## The density and minimum direct gap of crystals of two elements

Calculated density and minimum direct gap are given for 17 crystals of two elements. The calculations were done with vdW-DF-C09 in SIESTA 5.4.2. The mean atomic mass is fixed by the formula. It is not obtained from the calculations.

```json
[
  {"crystal": "Al2O3 (R-3c)", "density (g/cm³)": 3.89, "minimum direct gap (eV)": 5.856, "mean atomic mass (u)": 20.4},
  {"crystal": "AlN (wurtzite)", "density (g/cm³)": 3.21, "minimum direct gap (eV)": 4.197, "mean atomic mass (u)": 20.5},
  {"crystal": "HfO2 (P2_1/c)", "density (g/cm³)": 10.26, "minimum direct gap (eV)": 4.080, "mean atomic mass (u)": 70.2},
  {"crystal": "InF3 (ReO3 type)", "density (g/cm³)": 3.91, "minimum direct gap (eV)": 3.781, "mean atomic mass (u)": 43.0},
  {"crystal": "BeTe (wurtzite)", "density (g/cm³)": 5.07, "minimum direct gap (eV)": 3.442, "mean atomic mass (u)": 68.3},
  {"crystal": "SiC (R3m)", "density (g/cm³)": 3.15, "minimum direct gap (eV)": 2.776, "mean atomic mass (u)": 20.0},
  {"crystal": "BP (wurtzite)", "density (g/cm³)": 2.91, "minimum direct gap (eV)": 2.745, "mean atomic mass (u)": 20.9},
  {"crystal": "AlH3 (R-3c)", "density (g/cm³)": 1.51, "minimum direct gap (eV)": 2.422, "mean atomic mass (u)": 7.5},
  {"crystal": "MoS2 (R3m)", "density (g/cm³)": 5.11, "minimum direct gap (eV)": 1.802, "mean atomic mass (u)": 53.4},
  {"crystal": "MoS2 (P6_3/mmc)", "density (g/cm³)": 5.12, "minimum direct gap (eV)": 1.719, "mean atomic mass (u)": 53.4},
  {"crystal": "ZnO (P4_2/mnm)", "density (g/cm³)": 5.52, "minimum direct gap (eV)": 0.931, "mean atomic mass (u)": 40.7},
  {"crystal": "CdS (Cmcm)", "density (g/cm³)": 5.72, "minimum direct gap (eV)": 0.850, "mean atomic mass (u)": 72.2},
  {"crystal": "GaSe (P6_3/mmc)", "density (g/cm³)": 5.05, "minimum direct gap (eV)": 0.772, "mean atomic mass (u)": 74.3},
  {"crystal": "Rb2Se3 (Cmc2_1)", "density (g/cm³)": 4.21, "minimum direct gap (eV)": 0.704, "mean atomic mass (u)": 81.6},
  {"crystal": "CdSb2 (Pna2_1)", "density (g/cm³)": 5.62, "minimum direct gap (eV)": 0.657, "mean atomic mass (u)": 118.6},
  {"crystal": "In2O3 (P3_121)", "density (g/cm³)": 7.37, "minimum direct gap (eV)": 0.325, "mean atomic mass (u)": 55.5},
  {"crystal": "GeS (R3m)", "density (g/cm³)": 4.35, "minimum direct gap (eV)": 0.300, "mean atomic mass (u)": 52.3}
]
```

On the whole, the density is higher in crystals whose mean atomic mass is higher. The trend is not without exceptions. One exception is Rb2Se3 compared with ZnO: Rb2Se3 has the higher mean atomic mass of the two (81.6 u against 40.7 u), yet its density is lower (4.21 g/cm³ against 5.52 g/cm³). Rb2Se3 is less dense than ZnO, although its atoms are heavier. This is explained by the room they take up. The volume per atom is 32.147 Å³ for Rb2Se3, against 12.245 Å³ for ZnO. Since density is mean atomic mass divided by volume per atom, the larger volume accounts for the difference. The crystals that contain oxygen number 4. A mean density of 6.76 g/cm³ is found for them, against 4.23 g/cm³ for the rest. The density ranges from 1.51 g/cm³ for AlH3 to 10.26 g/cm³ for HfO2.